## Elemental crystals: volume per atom and density

These are my optB88-vdW results from VASP for 10 elemental crystals, listing the volume per atom and density of each.

\begin{tabular}{lrrr}
\hline
crystal & structure & volume per atom (Å³) & density (g/cm³) \\
\hline
W & bcc & 16.2 & 18.891 \\
Th & fcc & 32.2 & 11.980 \\
Mo & fcc & 16.0 & 9.935 \\
Nb & bcc & 18.3 & 8.442 \\
Nb & fcc & 18.8 & 8.190 \\
Sn & Fmmm & 28.2 & 6.992 \\
In & Cmcm & 27.8 & 6.859 \\
Ge & P4\_32\_12 & 22.0 & 5.473 \\
Si & P6\_3/mmc & 20.4 & 2.282 \\
Be & hcp & 7.9 & 1.885 \\
\hline
\end{tabular}

Th has the largest volume per atom in the table at 32.2 Å³, and Be has the smallest volume per atom at 7.9 Å³. I can't see any clear relation between the density and the volume per atom in this table. For reference, I used density = mean atomic mass / volume per atom, with mass in u and volume in Å³, and a factor of 1.6605 to convert to g/cm³.